# Calculated Fermi velocity, elastic constant C13 and bulk modulus of crystals of space group R3m

The following table gathers calculated Fermi velocity, elastic constant C13 and bulk modulus for 7 crystals of space group R3m. The calculations were performed in GPAW at the PBEsol level. The mean atomic mass requires no calculation, being determined by the composition.

```
crystal   mean Fermi velocity (×10⁵ m/s)  mean atomic mass (u)  C13 (GPa)  bulk modulus (GPa)
MoSiC2                              3.09                    37     121.72               223.6
TiTaC                               3.60                    80     120.50               199.4
TaSiC2                              3.72                    58     110.00               209.7
CaSiGe                              4.25                    47      25.88                60.4
MgHgTeSe                            4.46                   108      27.78                42.2
ZnHgTeSe                            5.62                   118      34.91                48.6
AlInTeC                             7.44                    70      23.61                60.9
```

On the whole, crystals with a higher bulk modulus have a lower mean atomic mass, though the tendency is not without exceptions. The tendency does not hold for TiTaC and CaSiGe. Although the bulk modulus of TiTaC is higher (199.4 GPa as against 60.4 GPa), its mean atomic mass of 80 u is higher than the 47 u of CaSiGe. The bulk modulus ranges from 42.2 GPa for MgHgTeSe to 223.6 GPa for MoSiC2. A mean bulk modulus of 173.4 GPa is found for the 4 crystals that contain carbon, and one of 50.4 GPa for the remaining crystals.